**Calculated values of ionisation energy, minimum direct gap and electron affinity for films that contain arsenic**

For 17 films that contain arsenic, I calculated the ionisation energy, minimum direct gap and electron affinity with HSE06 as implemented in VASP. The results are collected in the following table. The structures used here are those obtained from an earlier relaxation with r2SCAN.

| crystal | crystal structure | film | ionisation energy (eV) | minimum direct gap (eV) | electron affinity (eV) |
|---|---|---|---|---|---|
| ScAsO4(110) | I4_1/amd | 7.1 Å | 9.0 | 5.22 | 3.794 |
| In5Sb3As2(11-20) | R3m | 4.5 Å | 5.3 | 2.05 | 3.475 |
| KSn2AsBr2(11-20) | P-6m2 | 4.2 Å | 4.8 | 1.92 | 3.059 |
| Al4Sb3As(11-20) | R3m | 8.5 Å | 5.4 | 1.86 | 3.923 |
| Ga2BAs3(11-20) | P3m1 | 7.7 Å | 5.4 | 1.73 | 3.971 |
| In2SbAs(11-20) | P3m1 | 6.7 Å | 5.4 | 1.66 | 4.057 |
| In3SbAsP(010) | Cm | 8.9 Å | 5.3 | 1.63 | 3.635 |
| GaIn2SbAs2(010) | Cm | 8.6 Å | 5.1 | 1.56 | 3.579 |
| InAs(110) | zinc blende | 8.6 Å | 5.3 | 1.47 | 3.821 |
| KSnAs(10-10) | P6_3mc | 3.6 Å | 4.6 | 1.34 | 3.443 |
| GaAs(001) | Pa-3 | 10.4 Å | 5.1 | 1.23 | 3.913 |
| AlTlAsP(11-20) | P3m1 | 12.3 Å | 5.1 | 1.10 | 4.040 |
| GaIn3Sb2As2(010) | Cm | 11.0 Å | 5.1 | 1.09 | 3.978 |
| In5AsP3N(010) | Imm2 | 8.2 Å | 5.3 | 0.98 | 4.328 |
| Al3GaBiAs3(11-20) | R3m | 6.2 Å | 5.3 | 0.59 | 4.675 |
| Al7As5N2(110) | – | 14 Å, N at the surface | 5.0 | 0.55 | 4.499 |
| TaAs(110) | I4_1md | 6.1 Å | 4.2 | 0.18 | 4.056 |

ScAsO4(110) has the largest minimum direct gap in the table, at 5.22 eV, while the smallest minimum direct gap, 0.18 eV, belongs to TaAs(110). Looking at the electron affinities and minimum direct gaps together, a larger electron affinity is mostly accompanied by a smaller minimum direct gap. The tendency does not hold for Al4Sb3As(11-20) and KSnAs(10-10). The electron affinity of Al4Sb3As(11-20) is larger (3.923 eV, against 3.443 eV for KSnAs(10-10)). Its minimum direct gap is larger (1.86 eV, against 1.34 eV). Although their electron affinities are almost equal, at 3.794 eV for ScAsO4(110) and 3.821 eV for InAs(110), the minimum direct gap differs clearly: 5.22 eV against 1.47 eV.